**Computed density and mean nearest-neighbour distance of selected crystals of space group I4/mmm**

The table below lists the density and mean nearest-neighbour distance of 13 crystals of space group I4/mmm, calculated with SevenNet-l3i5 in SevenNet 0.13.0. The mean atomic mass is not a result of the calculations but follows directly from the formula.

```
crystal   density (g/cm³)  mean nearest-neighbour distance (Å)  mean atomic mass (u)
CaC2                2.194                               1.6985                  21.4
Mg2Al5              2.413                               2.8813                  26.2
Sr3V2O7             5.011                               2.1100                  39.7
Cs2CuF4             4.846                               2.3205                  57.9
Nd2NiO4             7.392                               2.1142                  58.7
BaFe2P2             5.706                               2.4346                  62.2
CaAg2Ge2            6.346                               2.7014                  80.2
HfTa2C3            13.672                               2.2381                  96.1
CaMnPb2             7.901                               3.0978                 127.4
SnPb4Se5            7.512                               3.0761                 134.2
AlAu2              13.777                               2.7499                 140.3
ZrAu2              13.911                               2.9350                 161.7
Hg3W               15.700                               2.9754                 196.4
```

Taken as a whole, the table shows a tendency for the mean nearest-neighbour distance to be larger in crystals whose mean atomic mass is higher. For HfTa2C3 (mean atomic mass 96.1 u, mean nearest-neighbour distance 2.2381 Å) and Mg2Al5 (mean atomic mass 26.2 u, mean nearest-neighbour distance 2.8813 Å), the tendency fails: the higher mean atomic mass belongs to HfTa2C3, yet its mean nearest-neighbour distance is smaller. Of all entries, CaC2 has the smallest mean nearest-neighbour distance at 1.6985 Å, and CaMnPb2 the largest at 3.0978 Å.